## Band gap and formation energy of selected crystals of space group Fmm2 that contain phosphorus

The band gap and formation energy of 8 crystals of space group Fmm2 that contain phosphorus were calculated with PBEsol, using Quantum ESPRESSO 7.5, and are collected in the table.

```json
[
  {"crystal": "Ga2In2Sb3P", "band gap (eV)": 0.000, "formation energy (eV/atom)": -0.11},
  {"crystal": "GaIn3Sb2P2", "band gap (eV)": 0.000, "formation energy (eV/atom)": -0.11},
  {"crystal": "Ga3InSb2P2", "band gap (eV)": 0.000, "formation energy (eV/atom)": -0.16},
  {"crystal": "Ga2In2SbP3", "band gap (eV)": 0.303, "formation energy (eV/atom)": -0.20},
  {"crystal": "Al2GaIn5P8", "band gap (eV)": 1.216, "formation energy (eV/atom)": -0.31},
  {"crystal": "Zn4Cd2Hg2P4Br3Cl", "band gap (eV)": 1.199, "formation energy (eV/atom)": -0.39},
  {"crystal": "Zn4Cd2Hg2P4BrCl3", "band gap (eV)": 1.218, "formation energy (eV/atom)": -0.40},
  {"crystal": "Rb2Ti2Cu2P3N", "band gap (eV)": 0.520, "formation energy (eV/atom)": -0.64}
]
```

Crystals with a higher formation energy mostly have a smaller band gap. The tendency does not hold for Al2GaIn5P8 and Rb2Ti2Cu2P3N. Although Al2GaIn5P8 has the higher formation energy of the two (−0.31 eV/atom, −0.64 eV/atom), its band gap of 1.216 eV is larger than the 0.520 eV of Rb2Ti2Cu2P3N. Crystals that contain antimony (4 of them) have an average band gap of 0.076 eV, and the others one of 1.038 eV.